Calculation setup: r2SCAN+rVV10, code VASP. The table gives mean nearest-neighbour distance, density and band gap for 13 crystals of space group R-3c.

| crystal | mean nearest-neighbour distance (Å) | density (g/cm³) | band gap (eV) |
|---|---|---|---|
| CaCO3 | 1.50 | 2.7 | 5.72 |
| IrTe6I3 | 2.81 | 6.4 | 0.99 |
| B2S3 | 1.82 | 2.2 | 1.53 |
| In2O3 | 2.13 | 7.2 | 1.77 |
| B2O3 | 1.37 | 2.4 | 5.38 |
| IrTe6Br3 | 2.75 | 6.4 | 1.27 |
| CO2 | 1.17 | 1.9 | 7.20 |
| LaGaO3 | 2.06 | 7.3 | 4.48 |
| TaAgO3 | 2.07 | 9.3 | 2.20 |
| V2O3 | 1.97 | 5.0 | 0.00 |
| IrTe6Cl3 | 2.71 | 6.1 | 1.26 |
| LaAlO3 | 2.02 | 6.6 | 4.36 |
| Cu5Mo | 2.55 | 9.4 | 0.00 |

Band gap and mean nearest-neighbour distance run against each other here: a larger band gap mostly comes with a smaller mean nearest-neighbour distance. In2O3 and V2O3 do not fit the tendency. The band gap of In2O3 is larger (1.77 eV against 0.00 eV), while its mean nearest-neighbour distance is larger (2.13 Å against 1.97 Å).

A further exception is LaGaO3 against B2S3. LaGaO3 has 4.48 eV for band gap and B2S3 has 1.53 eV, so LaGaO3 has the larger band gap, while the mean nearest-neighbour distance of LaGaO3 (2.06 Å) is larger than that of B2S3 (1.82 Å). The substitution series IrTe6Cl3 2.71 Å, IrTe6Br3 2.75 Å, IrTe6I3 2.81 Å shows mean nearest-neighbour distance rising with every step down the group. The mean nearest-neighbour distance of IrTe6I3 is the largest in the set (2.81 Å), and that of CO2 is the smallest (1.17 Å).